The table below holds 17 crystals that contain arsenic. Its columns give the elastic constant C13, density and bulk modulus. The values come from calculations with PET-MAD-S 1.6 in UPET.

\begin{tabular}{lrrrr}
\hline
crystal & structure & C13 (GPa) & density (g/cm³) & bulk modulus (GPa) \\
\hline
K2AgAs & P6\_3/mmc & 11 & 3.748 & 17 \\
Cd4BiAsCl2 & P3m1 & 22 & 5.259 & 28 \\
In5Sb3AsP & R3m & 30 & 5.481 & 48 \\
AlIn2Sb2As & I-4m2 & 40 & 5.152 & 49 \\
Al3In3Sb4As2 & P3m1 & 28 & 4.908 & 50 \\
In4SbAs2P & R3m & 32 & 5.411 & 54 \\
Al7Sb5As2 & R3m & 28 & 4.072 & 55 \\
GaInAs2 & P3m1 & 28 & 5.409 & 58 \\
AlIn4As5 & R3m & 33 & 5.245 & 58 \\
AlIn2As2P & I-4m2 & 51 & 4.733 & 64 \\
AlGa4As5 & R3m & 30 & 4.948 & 64 \\
GaAlAs2 & P3m1 & 29 & 4.471 & 67 \\
BeGeAs2 & I-42d & 45 & 4.827 & 70 \\
Al3As2P & I-4m2 & 52 & 3.277 & 71 \\
InBAsN & R3m & 54 & 6.003 & 118 \\
Zr5As4 & P6\_3/mcm & 88 & 7.348 & 123 \\
B4SbAs2P & R3m & 40 & 5.034 & 134 \\
\hline
\end{tabular}

- The highest elastic constant C13 in the table is that of Zr5As4. The lowest is that of K2AgAs.
- A higher bulk modulus usually means a higher elastic constant C13 in this table. The link is a tendency, not an exact one.
- One exception is GaAlAs2 against AlIn2Sb2As. GaAlAs2 has the higher bulk modulus (67 GPa against 49 GPa). Yet its elastic constant C13 is lower: 29 GPa against 40 GPa.